**Formation energy and density of states near the Fermi level of selected crystals of space group Cm**

The formation energy and density of states near the Fermi level of 12 crystals of space group Cm were calculated with PBE, using VASP 6.6.1, and are collected in the table. The mean atomic mass is fixed by the formula and is not an output of the calculations.

| crystal | formation energy (eV/atom) | mean atomic mass (u) | DOS within 0.2 eV of the Fermi level (states/eV per atom) |
|---|---|---|---|
| ZnAl | 0.02 | 46.2 | 0.320 |
| Cd2CuGeO4 | -0.85 | 53.1 | 0.311 |
| NbSi3Ge2C2 | 0.07 | 43.3 | 0.190 |
| W2Si3Ge | -0.21 | 87.4 | 0.126 |
| GeBi3 | 0.12 | 174.9 | 0.552 |
| TiMoH | -0.13 | 48.3 | 0.748 |
| SrHfSb6 | -0.18 | 124.6 | 0.476 |
| Pt3Te4Se2 | -0.38 | 139.3 | 0.341 |
| Ga3SbAsPN2 | 0.04 | 58.1 | 0.132 |
| ZnNiAgPd | -0.08 | 84.6 | 0.622 |
| Si2GePb5 | 0.37 | 145.6 | 0.210 |
| Al4Se2SI | -0.34 | 53.1 | 0.210 |

The highest density of states near the Fermi level belongs to TiMoH (0.748 states/eV per atom) and the lowest to W2Si3Ge (0.126 states/eV per atom). The mean atomic mass and the density of states near the Fermi level appear unrelated for these crystals.